This table holds calculated values of the maximum atomic spin moment and maximum gap near the Fermi level for 14 point defects in crystals that contain oxygen, obtained with SCAN+rVV10 in VASP 6.6.1. We use crystal structures that were relaxed beforehand with r2SCAN.

```
crystal	crystal structure	defect	max. spin moment of an atom (μB)	max. gap near the Fermi level (eV)
Ga2O3	C2/m	Fe-doped, cell of 40 atoms	4.2	2.0
CrIn2TeO8	Cmmm	N-doped, cell of 24 atoms	2.1	0.5
LaGaO3	R-3c	Hg-doped, cell of 30 atoms	0.2	2.7
ZrO2	P2_1/c	25% Lu	0.3	3.9
SiO2	P4_12_12	6.25% Fe	3.2	2.5
ZnO	zinc blende	Co-doped, cell of 32 atoms	2.6	0.6
ZrSi3O8	Cmmm	Si vacancy (site 2 of 2), cell of 23 atoms	0.7	3.8
InAgO2	R-3m	Zn-doped, cell of 28 atoms	0.1	0.7
Ba2LaTaO6	R-3	Ti-doped, cell of 40 atoms	0.1	3.7
SnPb3O6	R-3	16.7% In	0.1	1.2
WO3	P4/nmm	Si-doped, cell of 32 atoms	1.0	1.1
BaTiO3	Amm2	Mo-doped, cell of 40 atoms	1.4	1.5
CaTaAlO5	C2/c	Ge-doped, cell of 32 atoms	0.2	4.2
Ag3SeNO3	R3c	Sn-doped, cell of 32 atoms	0.2	0.5
```

Comparing the maximum atomic spin moment with the maximum gap near the Fermi level, we see no consistent pattern in this table.